## Calculated formation energy, density and lattice parameter a for crystals of space group F-43m that contain oxygen

We calculated the formation energy, density and lattice parameter a of 18 crystals of space group F-43m that contain oxygen with MACE-MPA-0, using MACE. The results are collected in the table. The column for mean atomic mass came from the formula alone, not from the calculations.

```
crystal	formation energy (eV/atom)	density (g/cm³)	mean atomic mass (u)	a (Å)
KCaHfNbO6	-3.02	5.464	44.66	8.16
BaSrZrHfO6	-3.44	6.620	59.07	8.40
KLaRuSnO6	-1.92	6.224	49.38	8.08
LiScIr4O8	-1.21	9.556	67.77	8.70
KBaZrNbO6	-3.00	5.253	45.66	8.33
HfNbSnPbO6	-2.32	8.194	69.33	8.25
MgAl4CuO8	-2.78	3.936	23.13	8.18
BaCaScTaO6	-3.28	6.007	49.93	8.20
BaCaZrHfO6	-3.38	6.168	54.31	8.36
BaCaYPO6	-2.86	5.162	39.33	7.97
BaCaAlRuO6	-2.37	5.544	40.15	7.84
K2MgPbO4	-1.49	3.225	46.71	9.16
BaSrZrTiO6	-3.31	5.519	46.00	8.21
MgZnGa4O8	-2.11	5.465	35.47	8.45
SrHfTiPbO6	-3.00	7.691	61.72	8.11
SiGeO4	-2.33	2.376	27.45	7.72
Zn4TeO7	-1.36	5.023	41.76	8.72
SrZrHfPbO6	-3.03	7.530	66.05	8.35
```

Of the crystals in the table, LiScIr4O8 had the highest density (9.556 g/cm³) and SiGeO4 the lowest density (2.376 g/cm³). There was a general trend in the table for the mean atomic mass to be higher when the density was higher. MgZnGa4O8 and K2MgPbO4 went against the tendency. The density was higher for MgZnGa4O8 (5.465 g/cm³) than for K2MgPbO4 (3.225 g/cm³), while the mean atomic mass of MgZnGa4O8 (35.47 u) was lower than that of K2MgPbO4 (46.71 u). K2MgPbO4 came out less dense than MgZnGa4O8 despite its heavier atoms. The reason was its larger volume per atom, 24.055 Å³ compared with 10.778 Å³. Averaged over the 3 crystals that contain magnesium, the density was 4.209 g/cm³. For the remaining crystals the mean was 6.155 g/cm³.